**Density of states near the Fermi level and density in a set of crystals of space group P-62m**

We used VASP 6.6.1 with PBEsol to calculate the density of states near the Fermi level and density of 14 crystals of space group P-62m. The table shows what came out. The mean atomic mass column is simply worked out from each formula.

```
crystal	DOS within 0.2 eV of the Fermi level (states/eV per atom)	mean atomic mass (u)	density (g/cm³)
ZnNiAg	0.429	77	9.23
MgFeGe	0.773	51	5.59
Pd2As	0.558	96	10.45
PdPt6Si2	0.730	148	16.46
HfRuP	0.591	104	11.76
Zr2P	0.680	71	6.52
CaHgSb	0.347	121	7.40
MnPdSi	0.691	63	7.94
NiPdP	0.628	65	8.86
ZrRuSi	0.440	73	7.82
CoAuAs	0.964	110	12.38
LaPtSn	0.294	151	10.83
YAlPd	0.683	74	6.36
LaInAu	0.476	150	10.18
```

Most of the time, the crystals whose density is higher are also the ones whose mean atomic mass is higher. ZnNiAg and CaHgSb depart from this pattern. The density is higher for ZnNiAg (9.23 g/cm³) than for CaHgSb (7.40 g/cm³), yet the mean atomic mass of ZnNiAg, at 77 u, is lower than the 121 u found for CaHgSb.

Density is the mean atomic mass over the volume per atom. For CaHgSb the atoms are heavier than for ZnNiAg, but they also take up more room (27.099 Å³ against 13.915 Å³), and this is why CaHgSb ends up less dense. The density ranges from 5.59 g/cm³ for MgFeGe up to 16.46 g/cm³ for PdPt6Si2.